Table of formation energy, volume per atom, density and band gap for crystals that contain potassium

The data set covers 11 crystals that contain potassium. For each of them the formation energy, volume per atom, density and band gap were calculated in VASP with LDA, and the results are listed in the table. The calculations say nothing about whether each of these crystals can be made, and a number of them exist only on paper.

```
crystal       structure  formation energy (eV/atom)  volume per atom (Å³)  density (g/cm³)  band gap (eV)
CsKWF6         P4_2/mmc                     -2.7321                  16.4              5.3            0.0
KZn2Al2          I4/mmm                      0.0999                  20.6              3.6            0.0
KSc3VP4           P-43m                     -0.7131                  25.8              2.5            0.0
CsKRuF6           F-43m                     -2.4922                  16.4              4.4            0.0
KCu2BN2          I4/mmm                     -0.1306                  11.2              5.1            0.4
KZnCO3F           P-6m2                     -1.9537                  11.8              3.7            1.4
KNaTaNbO6            R3                     -2.9572                  12.1              5.9            2.2
KLiTe            P4/nmm                     -1.1206                  27.6              3.5            2.6
KLaZr2O6           Pmm2                     -3.5991                  13.7              5.5            3.2
K2Li8TaNbO10         P1                     -2.5869                  10.3              4.2            4.1
CsK3Cl4           Im-3m                     -2.0779                  26.5              3.1            4.8
```

In general, the density runs against the formation energy: where the formation energy is higher, the density is usually lower. Set against CsK3Cl4, KCu2BN2 breaks the pattern: with -0.1306 eV/atom its formation energy is higher than the -2.0779 eV/atom of CsK3Cl4, but with 5.1 g/cm³ its density is higher than the 3.1 g/cm³ of CsK3Cl4. Averaged over the 4 crystals that contain oxygen, the formation energy is -2.7742 eV/atom. For the remaining crystals the mean is -1.3095 eV/atom. Of all entries, KZn2Al2 has the highest formation energy, at 0.0999 eV/atom, while KLaZr2O6 has the lowest formation energy, at -3.5991 eV/atom.